**Band gaps of crystals of space group P-3m1**

We calculated the band gaps of 7 crystals of space group P-3m1 with AM05, using ABINIT, and list them in the table. The crystal structures had been relaxed beforehand with a different method, PBEsol. Only the mean atomic mass is not a calculated result. It is obtained from the formula.

| crystal | band gap (eV) | mean atomic mass (u) |
|---|---|---|
| MgBe2N2 | 4.003 | 14.1 |
| SrMg2N2 | 1.858 | 32.8 |
| AlGaCu2O4 | 1.355 | 36.0 |
| ScGaCu2O4 | 1.040 | 38.2 |
| GaInCu2O4 | 0.461 | 47.0 |
| VWN2 | 0.000 | 65.7 |
| WMoN2 | 0.000 | 77.0 |

The band gap and the mean atomic mass largely run against each other: a larger band gap usually comes with a lower mean atomic mass.